## Computed density, estimated Vickers hardness and mean nearest-neighbour distance for crystals that contain aluminium

Using CP2K 2026.2 and PBE+D3, we obtained the density, estimated Vickers hardness and mean nearest-neighbour distance of 9 crystals that contain aluminium, listed in the table that follows.

| crystal | density (g/cm³) | estimated Vickers hardness (GPa) | mean nearest-neighbour distance (Å) |
|---|---|---|---|
| InAlSb2 (R3m) | 4.89 | 3.7 | 2.7245 |
| Al2SbAs (P-4m2) | 3.94 | 5.1 | 2.5485 |
| Al4SbAs3 (Amm2) | 3.80 | 5.7 | 2.4996 |
| AlInP2 (R3m) | 3.65 | 5.7 | 2.4162 |
| Al4SbAs3 (P-43m) | 3.80 | 5.7 | 2.5124 |
| AlAs (zinc blende) | 3.65 | 6.2 | 2.4690 |
| Al3As2P (P3m1) | 3.25 | 6.5 | 2.4187 |
| Al2AsP (R3m) | 3.03 | 6.7 | 2.3992 |
| Al5GaAsPN4 (P3) | 3.66 | 11.3 | 1.9852 |

Crystals with a larger mean nearest-neighbour distance tend to have a lower estimated Vickers hardness, though not necessarily without exceptions. One exception is given by AlAs and AlInP2: the mean nearest-neighbour distance is larger for AlAs (2.4690 Å) than for AlInP2 (2.4162 Å), while the estimated Vickers hardness is higher for AlAs (6.2 GPa) than for AlInP2 (5.7 GPa). Al5GaAsPN4 has the highest estimated Vickers hardness in the table, at 11.3 GPa, and InAlSb2 has the lowest estimated Vickers hardness, at 3.7 GPa.